Films that contain aluminium: density of states near the Fermi level and work function

Here are 17 films that contain aluminium, each with its density of states near the Fermi level and work function. The numbers come from calculations with PBEsol, run in VASP 6.6.1.

<table>
<tr><th>crystal</th><th>crystal structure</th><th>film</th><th>DOS within 0.2 eV of the Fermi level (states/eV per atom)</th><th>work function (eV)</th></tr>
<tr><td>Nb3Al8(100)</td><td>C2/m</td><td>9.2 Å</td><td>0.50</td><td>4.050</td></tr>
<tr><td>AlGa2InCu2(110)</td><td>–</td><td>8 Å, In at the surface</td><td>0.44</td><td>4.481</td></tr>
<tr><td>Al3NiCu2(10-10)</td><td>P-3m1</td><td>3.6 Å</td><td>0.47</td><td>4.140</td></tr>
<tr><td>SrAl2(11-20)</td><td>P6/mmm</td><td>9.3 Å</td><td>0.73</td><td>3.694</td></tr>
<tr><td>Al3Cu(010)</td><td>C2/m</td><td>5.6 Å</td><td>0.40</td><td>4.419</td></tr>
<tr><td>Al2Ru2Ge(001)</td><td>–</td><td>14 Å, Ge at the surface</td><td>0.26</td><td>4.473</td></tr>
<tr><td>Al2CuAg(110)</td><td>Pmmm</td><td>8.2 Å</td><td>0.33</td><td>4.455</td></tr>
<tr><td>Al4Ni3(001)</td><td>C2/m</td><td>6.2 Å</td><td>0.63</td><td>4.715</td></tr>
<tr><td>TiAl2W3C2(11-20)</td><td>P3m1</td><td>7.5 Å</td><td>0.62</td><td>4.062</td></tr>
<tr><td>Li2Al10Cd3(100)</td><td>–</td><td>7 Å, Li at the surface</td><td>0.45</td><td>3.762</td></tr>
<tr><td>Al2CoRu2(001)</td><td>–</td><td>14 Å, Co at the surface</td><td>0.76</td><td>4.667</td></tr>
<tr><td>AlWN2(11-20)</td><td>P3m1</td><td>4.5 Å</td><td>0.25</td><td>3.478</td></tr>
<tr><td>Al2CuRh(010)</td><td>C2/m</td><td>4.3 Å</td><td>0.74</td><td>4.333</td></tr>
<tr><td>AlIr(110)</td><td>CsCl type</td><td>6.3 Å</td><td>0.53</td><td>5.083</td></tr>
<tr><td>AlCu6Sn(0001)</td><td>–</td><td>8 Å, Al at the surface</td><td>0.47</td><td>4.817</td></tr>
<tr><td>TiNbAl6(010)</td><td>C2/m</td><td>5.7 Å</td><td>0.79</td><td>4.418</td></tr>
<tr><td>MgAlSi2Sn(11-20)</td><td>–</td><td>8 Å, Sn at the surface</td><td>0.30</td><td>4.400</td></tr>
</table>

Knowing the work function of a crystal here says little about its density of states near the Fermi level. AlIr(110) has the largest work function in the table. The smallest belongs to AlWN2(11-20).